Mean nearest-neighbour distance and Debye temperature across crystals that contain osmium

The table below lists the mean nearest-neighbour distance and Debye temperature of 12 crystals that contain osmium, calculated with PBEsol in Quantum ESPRESSO. No calculation lies behind the mean atomic mass, which is determined by the composition given in the formula.

\begin{tabular}{lrrrr}
\hline
crystal & structure & mean nearest-neighbour distance (Å) & mean atomic mass (u) & elastic Debye temperature (K) \\
\hline
VOsSb & half-Heusler & 2.605 & 121 & 280.78 \\
OsAs2 & Pnnm & 2.443 & 113 & 433.63 \\
ZrOs2 & P6\_3/mmc & 2.696 & 157 & 326.83 \\
Nb3Os & Pm-3n & 2.629 & 117 & 374.55 \\
Al2RuOs & P4/mmm & 2.585 & 86 & 469.34 \\
HfOs & CsCl type & 2.792 & 184 & 340.89 \\
ZrOs & CsCl type & 2.812 & 141 & 363.77 \\
TiOs & CsCl type & 2.651 & 119 & 440.62 \\
OsP4 & P2\_1/c & 2.213 & 63 & 547.70 \\
Ca2OsH6 & Fm-3m & 1.897 & 31 & 449.98 \\
OsRe7 & P-6m2 & 2.719 & 187 & 422.74 \\
AlOs & CsCl type & 2.592 & 109 & 431.84 \\
\hline
\end{tabular}

The Debye temperature and the mean atomic mass largely move against each other, and a lower mean atomic mass is found mostly among the crystals whose Debye temperature is higher. Compare OsRe7 with VOsSb. The former has the higher Debye temperature, 422.74 K against 280.78 K, but its mean atomic mass is higher, 187 u against 121 u.

The highest Debye temperature in the set belongs to OsP4 (547.70 K), and the lowest belongs to VOsSb (280.78 K). Going down the group, the Debye temperature falls without interruption, as the series TiOs 440.62 K, ZrOs 363.77 K, HfOs 340.89 K shows.